# Table of band gaps: crystals of space group P1

Below are calculated values of the band gaps for 6 crystals of space group P1. The method throughout was SCAN, run in VASP. The geometries used here come from an earlier relaxation with r2SCAN. The mean atomic mass is not a calculated result. It follows directly from the formula.

```
crystal,band gap (eV),mean atomic mass (u)
Nb2PtIrW2Mo2,0.00,141.6
CdHg4Te4Se,0.00,150.4
HfTiV2O8,0.25,38.0
AlGa6InN8,2.02,42.0
Hf3Si6Ge3N16,3.36,40.9
Li4AlGa3O8,4.27,24.5
```

Band gap and mean atomic mass broadly run against each other here: a larger band gap usually comes with a lower mean atomic mass. It does not hold for AlGa6InN8 against HfTiV2O8: band gap 2.02 eV against 0.25 eV, but mean atomic mass 42.0 u against 38.0 u, so the mean atomic mass of AlGa6InN8 is higher.